What follows is a table of 10 crystals of space group Ima2 together with their volumes per atom. The values are not measured but calculated, using PBE+U as implemented in VASP. Of the quantities in the table, only the mean atomic mass is not a calculated result, being given by the formula of each crystal.

| crystal | mean atomic mass (u) | volume per atom (Å³) |
|---|---|---|
| Ba2CrInO5 | 57.9 | 16.68 |
| Ba2GaCoO5 | 53.7 | 15.28 |
| Eu2Sc2O5 | 52.6 | 15.20 |
| Sr2VMnO5 | 40.1 | 14.74 |
| Sr2InFeO5 | 47.3 | 14.66 |
| Ca2MnInO5 | 36.7 | 13.48 |
| Nb2CdFeO7 | 42.4 | 13.28 |
| NbVZn2O7 | 35.1 | 12.86 |
| V2SnPbO7 | 49.1 | 12.51 |
| Li2Ni2F7 | 24.0 | 11.92 |

The mean atomic mass broadly follows the volume per atom, so that crystals whose volume per atom is larger tend to have a mean atomic mass that is higher too. A departure from this tendency is seen for Sr2VMnO5 and V2SnPbO7. Of the two, Sr2VMnO5 has the larger volume per atom, 14.74 Å³ compared with 12.51 Å³, whereas its mean atomic mass, 40.1 u, is lower than the 49.1 u of V2SnPbO7.